## Formation energy and density for crystals of space group C2/m

I calculated the formation energy and density of 17 crystals of space group C2/m with PBE+D3(BJ), using VASP, and put the results in the table below. The mean atomic mass column comes straight from the chemical formula, not from the calculations. Whether all of these crystals can be made is not something these calculations show. Some of them exist only on paper.

```
crystal     formation energy (eV/atom)  density (g/cm³)  mean atomic mass (u)
HfPt2Te6                       -0.4464              9.3                   148
TaMoSe4                        -0.7316              8.0                    99
Ta2PdSe4S2                     -0.7532              7.6                    94
BiSbTe2Se                      -0.2467              7.2                   133
InAuI4                         -0.5228              6.5                   137
ScAuI4                         -1.0178              6.0                   125
ScSbTe2Se                      -0.7613              5.9                   100
GaCuI4                         -0.5325              5.8                   107
ZrHf4S10                       -1.6894              5.8                    75
Nb5S8                          -1.2599              5.3                    55
LuAuCl4                        -1.4709              5.2                    86
GaCuBr4                        -0.7308              5.0                    75
ZrSnN2Cl2                      -1.0850              4.9                    51
ZrSn3S8                        -0.7780              4.3                    59
TiSnS4                         -0.8878              4.0                    49
GaCuCl4                        -0.8751              3.6                    46
MgHgS10                        -0.1171              3.4                    45
```

The density ranges from 3.4 g/cm³ for MgHgS10 up to 9.3 g/cm³ for HfPt2Te6. The density and the mean atomic mass follow each other fairly well: a higher density mostly means a higher mean atomic mass, with some exceptions. It doesn't hold for every pair. For TaMoSe4 I get a density of 8.0 g/cm³ and a mean atomic mass of 99 u, for InAuI4 a density of 6.5 g/cm³ and a mean atomic mass of 137 u, so TaMoSe4 has the higher density but its mean atomic mass is lower. I would explain the lower density of InAuI4 by the space its atoms need. The volume per atom is 34.866 Å³, compared with 20.408 Å³ in TaMoSe4, which outweighs the heavier atoms. Likewise, Ta2PdSe4S2 has a higher density than ScAuI4 (7.6 g/cm³ compared with 6.0 g/cm³), and still its mean atomic mass is lower, at 94 u compared with 125 u. ScAuI4 has heavier atoms than Ta2PdSe4S2, yet it is less dense. The reason is that each atom in ScAuI4 occupies 34.795 Å³, while in Ta2PdSe4S2 it occupies 20.576 Å³. The mean density is 7.5 g/cm³ among the 3 crystals that contain tellurium, against 5.4 g/cm³ among those that don't.